# Results of a calculation of outward shift of the neighbours and defect formation energy for point defects in crystals that contain scandium

We calculated the outward shift of the neighbours and defect formation energy of 9 point defects in crystals that contain scandium with r2SCAN as implemented in VASP, and the table that follows reports the values obtained.

```
crystal    crystal structure                                               defect  mean outward shift of neighbours (Å)  defect formation energy (eV)
YSc2In2N5                R3m    Sc-on-In antisite (site 1 of 2), cell of 30 atoms                                -0.037                        -4.258
CaScPt4                F-43m                  Pt-on-Sc antisite, cell of 24 atoms                                -0.017                         2.476
ScAuSi                 P-6m2           Sc vacancy (site 2 of 2), cell of 23 atoms                                -0.051                         2.808
ScAl2P3                P-6m2                  Al-on-Sc antisite, cell of 24 atoms                                -0.036                         3.150
ScAl2InN4               P3m1  N vacancy (next to 3 Al and 1 In), cell of 31 atoms                                -0.003                         4.756
Sc4S3O3                  R32                          O vacancy, cell of 29 atoms                                 0.181                         6.599
Sc2AlInO6                 R3                         In vacancy, cell of 39 atoms                                 0.170                         8.057
ScAlN2                   R3m                         Sc vacancy, cell of 27 atoms                                 0.097                         9.314
Sc7AlN8                 P2/m           Sc vacancy (site 2 of 5), cell of 31 atoms                                 0.118                        10.331
```

- Crystals with a higher defect formation energy tend to have a larger outward shift of the neighbours as well, although the trend is not strict.
- An exception to the trend appears when the Sc vacancy in ScAlN2 is compared with the O vacancy in Sc4S3O3. The defect formation energy of the Sc vacancy in ScAlN2, 9.314 eV, is higher than that of the O vacancy in Sc4S3O3, 6.599 eV, and still its outward shift of the neighbours is smaller, 0.097 Å against 0.181 Å.
- Averaged over the 5 crystals that contain aluminium, the defect formation energy comes to 7.122 eV, compared with 1.906 eV for the others.
- The defect formation energy of the Sc vacancy in Sc7AlN8, 10.331 eV, is the highest in the set, whereas that of the Sc-on-In antisite in YSc2In2N5, -4.258 eV, is the lowest.

Each defect is taken as neutral, and its energy is counted for atoms exchanged with the pure elements.